# Results for crystals that contain lead: longitudinal speed of sound, formation energy and Debye temperature

For each of 10 crystals that contain lead, the longitudinal speed of sound, formation energy and Debye temperature were calculated with MACE-MPA-0 using MACE and are given in the table below.

| crystal | longitudinal speed of sound (km/s) | formation energy (eV/atom) | elastic Debye temperature (K) |
|---|---|---|---|
| MnAgPtPb (F-43m) | 2.9 | 0.0682 | 114.22 |
| CdPb3Se4 (C2/m) | 3.0 | -0.5439 | 168.08 |
| SrSn2Pb (P4/mmm) | 2.8 | -0.3739 | 168.88 |
| Sn3Pb4Te7 (C2/m) | 3.0 | -0.3774 | 171.49 |
| Ba3PbS4 (Pm-3m) | 4.0 | -1.6839 | 236.40 |
| LiRePb2O6 (Fm-3m) | 3.5 | -1.6040 | 239.01 |
| La2SnPbO6 (R-3) | 4.4 | -2.5272 | 303.46 |
| Ba2ZrPbO6 (P4/mmm) | 5.5 | -2.6107 | 408.41 |
| BaZr2PbO6 (Pmm2) | 5.8 | -2.9827 | 414.54 |
| Ba4Zr2SnPbO12 (I4/mmm) | 5.8 | -2.7310 | 440.17 |

The formation energy is highest for MnAgPtPb, at 0.0682 eV/atom, and lowest for BaZr2PbO6, at -2.9827 eV/atom. The longitudinal speed of sound and the formation energy tend to move in opposite directions. Where the longitudinal speed of sound is higher, the formation energy is mostly lower. One exception is MnAgPtPb against SrSn2Pb: MnAgPtPb has the higher longitudinal speed of sound (2.9 km/s against 2.8 km/s), yet its formation energy is higher (0.0682 eV/atom against -0.3739 eV/atom). The 5 crystals that contain oxygen have a mean formation energy of -2.4911 eV/atom. The others average -0.5822 eV/atom.